For this exercise we take 13 crystals of three elements and tabulate their minimum direct gaps, values that were calculated with PBE0@PBE using GPAW 26.7.0. Before these calculations, the structures were relaxed with PBEsol, a different method. Unlike the other columns, the mean atomic mass needs no calculation of this kind, since it follows from the formula.

```
crystal,minimum direct gap (eV),mean atomic mass (u)
LiMgBi (half-Heusler),1.8,80.08
TaBiO4 (I4_1/a),5.5,75.65
BaSr2S3 (P-3m1),4.3,68.12
ZrHf3O8 (Cmmm),6.2,62.89
Ga3P2N (I-4m2),1.8,47.52
Zn3CdO4 (Pm),2.7,46.57
GeTeO4 (Cmmm),3.3,44.04
RbNaO (P4/nmm),3.0,41.49
GaAlP2 (P3m1),3.1,39.66
Li5BiO (F-43m),1.3,37.10
KNaF2 (R-3m),9.2,25.02
Si3CO8 (C2),8.7,18.69
LiBeP (P4/nmm),2.9,15.64
```

If we compare the minimum direct gap with the mean atomic mass, no clear pattern emerges from these crystals. Averaging the minimum direct gap over the 3 crystals that contain lithium gives 2.0 eV, compared with 4.8 eV for the rest. Of all the crystals in the table, KNaF2 has the largest minimum direct gap, 9.2 eV, and Li5BiO the smallest, 1.3 eV.